The table below lists the mean nearest-neighbour distance, surface energy and work function of 12 films that contain copper, all calculated with PBEsol in VASP.

```
crystal            crystal structure    film  mean nearest-neighbour distance (Å)  surface energy (J/m²)  work function (eV)
CuPd3(100)                    I4/mmm   5.7 Å                                 2.64                    1.9               5.137
CuAu(110)                     P4/mmm   8.0 Å                                 2.64                    1.4               5.009
NiCu3Ru(110)                    I4mm   5.3 Å                                 2.46                    2.3               4.921
AlCu3(100)                      Pmmn   8.3 Å                                 2.53                    1.5               4.883
ZrCuSiAs(100)                 P4/nmm   5.5 Å                                 2.51                    1.9               4.637
Al6CoCu2Ag(11-20)               P3m1   8.3 Å                                 2.42                    1.3               4.578
NiCu(100)                       C2/m   9.9 Å                                 2.41                    2.3               4.564
AlCu(110)                     P4/mmm  11.8 Å                                 2.56                    1.3               4.559
Al2Cu(110)              antifluorite   4.0 Å                                 2.46                    1.4               4.479
Cu2SnBi(11-20)                 P-6m2   6.4 Å                                 2.60                    0.8               4.434
Al2CuAg(110)                    P4mm   9.9 Å                                 2.63                    1.2               4.430
InCuAg2(11-20)                  P3m1   7.4 Å                                 2.64                    0.7               4.230
```

Broadly, where the work function is larger, the surface energy is higher too. One departure concerns CuAu(110) and NiCu(100). With 5.009 eV, CuAu(110) has a larger work function than NiCu(100) with 4.564 eV, but its surface energy is lower: 1.4 J/m² compared with 2.3 J/m². The work function ranges from 4.230 eV for InCuAg2(11-20) to 5.137 eV for CuPd3(100).